The table lists the Poisson's ratio and minimum direct gap of 16 crystals that contain selenium. All values were calculated with PBEsol in the unnamed code.

```json
[
  {"crystal": "ZnCd3HgSe5 (Cm)", "Poisson's ratio": 0.356, "minimum direct gap (eV)": 0.2},
  {"crystal": "Pb5SeS4 (C2/m)", "Poisson's ratio": 0.267, "minimum direct gap (eV)": 0.2},
  {"crystal": "Cd2HgSeS2 (Imm2)", "Poisson's ratio": 0.371, "minimum direct gap (eV)": 0.2},
  {"crystal": "Pb4Te2SeS (P2/m)", "Poisson's ratio": 0.260, "minimum direct gap (eV)": 0.4},
  {"crystal": "Zn2SeO (P-4m2)", "Poisson's ratio": 0.351, "minimum direct gap (eV)": 0.4},
  {"crystal": "Zn6TeSe5 (P3m1)", "Poisson's ratio": 0.308, "minimum direct gap (eV)": 0.4},
  {"crystal": "ZrHfSe4 (P2_1/m)", "Poisson's ratio": 0.296, "minimum direct gap (eV)": 0.5},
  {"crystal": "HfCu2Se3 (C2/m)", "Poisson's ratio": 0.298, "minimum direct gap (eV)": 0.6},
  {"crystal": "CdCu2SiSe2S2 (Fmm2)", "Poisson's ratio": 0.339, "minimum direct gap (eV)": 0.7},
  {"crystal": "BaSe3 (P4/mbm)", "Poisson's ratio": 0.241, "minimum direct gap (eV)": 1.0},
  {"crystal": "ScCuSe2 (I-42d)", "Poisson's ratio": 0.437, "minimum direct gap (eV)": 1.3},
  {"crystal": "ZnSe (wurtzite)", "Poisson's ratio": 0.310, "minimum direct gap (eV)": 1.3},
  {"crystal": "MgCdSe2 (P3m1)", "Poisson's ratio": 0.366, "minimum direct gap (eV)": 1.3},
  {"crystal": "ScZnAsSe (R3m)", "Poisson's ratio": 0.403, "minimum direct gap (eV)": 1.7},
  {"crystal": "Mg4CdSe4S (Imm2)", "Poisson's ratio": 0.360, "minimum direct gap (eV)": 2.0},
  {"crystal": "BaSeO3 (P2_1/m)", "Poisson's ratio": 0.280, "minimum direct gap (eV)": 3.8}
]
```

The Poisson's ratio ranges from 0.241 for BaSe3 to 0.437 for ScCuSe2. There is no clear trend between the minimum direct gap and the Poisson's ratio among these crystals.